Point defects in crystals that contain molybdenum: maximum gap near the Fermi level and change in volume per atom

The maximum gap near the Fermi level and change in volume per atom of 12 point defects in crystals that contain molybdenum are shown below. They were computed with the unnamed code at the PBE+D3(BJ) level.

<table>
<tr><th>crystal</th><th>crystal structure</th><th>defect</th><th>max. gap near the Fermi level (eV)</th><th>change in volume (%)</th></tr>
<tr><td>W2Mo2SeS7</td><td>Cm</td><td>Sb-doped, cell of 24 atoms</td><td>0.357</td><td>4.161</td></tr>
<tr><td>MoSeS</td><td>P-6m2</td><td>Sb-doped, cell of 24 atoms</td><td>0.267</td><td>4.006</td></tr>
<tr><td>WMoSe3S</td><td>Cm</td><td>Sb-doped, cell of 24 atoms</td><td>0.627</td><td>1.208</td></tr>
<tr><td>WMo3SeS7</td><td>P3m1</td><td>I-doped, cell of 48 atoms</td><td>0.470</td><td>1.154</td></tr>
<tr><td>WMoSe2S2</td><td>P3m1</td><td>Te-doped, cell of 48 atoms</td><td>0.664</td><td>0.774</td></tr>
<tr><td>WMo3S8</td><td>Cm</td><td>Sc-doped, cell of 48 atoms</td><td>0.413</td><td>0.604</td></tr>
<tr><td>Mo2TeSe3</td><td>P3m1</td><td>Sb-doped, −1.5% biaxial strain in the (0001) plane, cell of 24 atoms</td><td>0.222</td><td>0.481</td></tr>
<tr><td>WMoSeS3</td><td>P3m1</td><td>Re-doped, cell of 24 atoms</td><td>0.452</td><td>0.043</td></tr>
<tr><td>WMoS4</td><td>P-6m2</td><td>25% V</td><td>0.693</td><td>−1.144</td></tr>
<tr><td>MoTe4Br</td><td>P-1</td><td>Sb-doped, cell of 24 atoms</td><td>0.515</td><td>−1.233</td></tr>
<tr><td>W3MoS8</td><td>Pmm2</td><td>N-doped, cell of 24 atoms</td><td>0.222</td><td>−1.304</td></tr>
<tr><td>Mo4Te3Se2S3</td><td>Cm</td><td>12.5% P</td><td>0.418</td><td>−1.359</td></tr>
</table>

The maximum gap near the Fermi level does not follow the change in volume per atom in any clear way here.